For 6 crystals of four elements, the table shows density, minimum optical phonon frequency and elastic constant C13. These are results of MACE-MPA-0 calculations run in MACE. Mean atomic mass is taken from the formula rather than calculated.

| crystal | structure | density (g/cm³) | mean atomic mass (u) | min. optical phonon at Γ (cm⁻¹) | C13 (GPa) |
|---|---|---|---|---|---|
| ZrTaZnPd | P4mm | 10.62 | 111 | 95 | 108 |
| CeGaNi2As | I4mm | 7.98 | 80 | 48 | 81 |
| Li2TaSbO6 | R-3 | 6.28 | 41 | -74 | 89 |
| Y2Ni3AsCl | R3m | 6.13 | 66 | 59 | 45 |
| BaNa2SnO4 | P-6m2 | 4.18 | 46 | 38 | 19 |
| CsRbICl | P4mm | 3.19 | 95 | 24 | 4 |

- A higher density tends to go with a higher elastic constant C13, though not in every case.
- One exception: CeGaNi2As has a higher density than Li2TaSbO6, 7.98 g/cm³ against 6.28 g/cm³, but a lower elastic constant C13, 81 GPa against 89 GPa.
- Of the crystals listed, ZrTaZnPd has the highest elastic constant C13 (108 GPa). The lowest belongs to CsRbICl (4 GPa).

Imaginary frequencies are given as negative numbers in the table. One such value is enough to show the structure is unstable in this form. Calculations of this kind do not show whether all of these crystals can be made. Some exist only on paper.